## Calculated surface energy and electron affinity of films that contain nitrogen

Using VASP and PBEsol, we calculated the surface energy and electron affinity of 12 films that contain nitrogen, and the table that follows lists them for each crystal.

```
crystal	crystal structure	film	surface energy (J/m²)	electron affinity (eV)
GaInAsN(11-20)	P3m1	5.4 Å	0.2	4.581
AlGaB2N4(11-20)	P3m1	5.7 Å	0.6	3.069
Mg3BN3(110)	P4/mmm	8.7 Å	0.8	3.333
YSc2AlInN5(010)	Imm2	9.2 Å	1.0	3.040
MgSiN2(11-20)	R3m	7.7 Å	1.1	3.312
GeSnN2(010)	Ima2	11.5 Å	1.2	3.891
MgGeN2(100)	Pna2_1	8.2 Å	1.7	3.537
TaNO(001)	P2_1/c	7.7 Å	1.9	5.128
Ge2SnN4(010)	P2_1/m	4.8 Å	1.9	5.809
GaAl3N4(010)	Cm	6.3 Å	2.3	3.370
YScN2(010)	C2/m	6.6 Å	2.3	2.177
Sc3AlN4(010)	P2_1/m	7.7 Å	2.9	2.988
```

Of all the crystals here, Sc3AlN4(010) has the highest surface energy (2.9 J/m²), while GaInAsN(11-20) has the lowest (0.2 J/m²). For this set of crystals, the surface energy neither rises nor falls in any recognisable way with the electron affinity. Averaged over the 3 crystals that contain scandium, the surface energy comes to 2.1 J/m², compared with 1.3 J/m² for the rest of the table. Compare YSc2AlInN5(010) and Sc3AlN4(010): their electron affinity is almost the same (3.040 eV and 2.988 eV), but their surface energy clearly differs, 1.0 J/m² against 2.9 J/m².